Calculated volume per atom and density for crystals that contain silver

I calculated the volume per atom and density of 10 crystals that contain silver with PET-OMat-S, using UPET, and the values are collected in the table below. The mean atomic mass is not something I calculated. It follows directly from the formula.

```
crystal        structure  mean atomic mass (u)  volume per atom (Å³)  density (g/cm³)
Ag6SnSb             Pmm2                 111.0                  19.6              9.4
Y2CoAgBi2            R3m                 127.1                  24.8              8.5
Cu7Ag              P-6m2                  69.1                  13.8              8.3
Ti2AlCo4Ag          Cmmm                  58.3                  12.9              7.5
CuAg3I4             R-3m                 111.8                  27.6              6.7
AlAg               Fd-3m                  67.4                  17.3              6.5
MgAgN       half-Heusler                  48.7                  14.0              5.8
InCd2AgSe4         I-42m                  95.4                  29.5              5.4
LiBeAgS2           I-4m2                  37.6                  15.8              3.9
AlAgB4C4            P2/m                  22.6                   9.6              3.9
```

As far as I can see, mean atomic mass and density tend to rise together here. One case that goes against this is InCd2AgSe4 and Ti2AlCo4Ag: InCd2AgSe4 has the higher mean atomic mass of the two (95.4 u against 58.3 u), yet its density of 5.4 g/cm³ is lower than the 7.5 g/cm³ of Ti2AlCo4Ag. InCd2AgSe4 is less dense than Ti2AlCo4Ag even though its atoms are heavier, because they take up more room: 29.5 Å³ per atom against 12.9 Å³. I find almost equal mean atomic masses for Ag6SnSb and CuAg3I4, 111.0 u and 111.8 u, yet the density is 9.4 g/cm³ for one and 6.7 g/cm³ for the other.